## Calculated mean nearest-neighbour distance and density of crystals of space group R-3c

For 14 crystals of space group R-3c, the mean nearest-neighbour distance and density were calculated with MACE-MPA-0 using MACE, and the results are given in the table. The column of mean atomic masses is given by the formula of each crystal rather than by the calculations.

```
crystal    mean nearest-neighbour distance (Å)  density (g/cm³)  mean atomic mass (u)
Lu2Te3                                    3.02            7.185                 146.5
LuScS3                                    2.48            4.463                  63.2
Sr3MgPtO6                                 2.19            6.253                  52.6
LuYO3                                     2.18            7.347                  62.4
SrSnO3                                    2.17            6.145                  50.9
CdPbO3                                    2.13            8.138                  73.5
LaCoO3                                    2.08            6.823                  49.2
GdMnO3                                    2.07            7.316                  52.0
YCrO3                                     2.05            5.457                  37.8
LuScO3                                    2.03            6.590                  53.6
LiNbO3                                    2.01            4.398                  29.6
CdGeO3                                    2.00            7.191                  46.6
TeO3                                      1.95            5.996                  43.9
CdCO3                                     1.51            4.780                  34.5
```

The largest mean nearest-neighbour distance in the table is found for Lu2Te3 (3.02 Å), and the smallest mean nearest-neighbour distance for CdCO3 (1.51 Å). Crystals with a higher mean atomic mass tend to have a larger mean nearest-neighbour distance as well. An exception to this tendency is provided by CdPbO3 and Sr3MgPtO6: CdPbO3 has the higher mean atomic mass of the two (73.5 u against 52.6 u), yet its mean nearest-neighbour distance (2.13 Å) is smaller than that of Sr3MgPtO6 (2.19 Å). Likewise, the mean atomic mass of LuScO3 is higher than that of SrSnO3 (53.6 u compared with 50.9 u), whereas its mean nearest-neighbour distance is smaller (2.03 Å against 2.17 Å).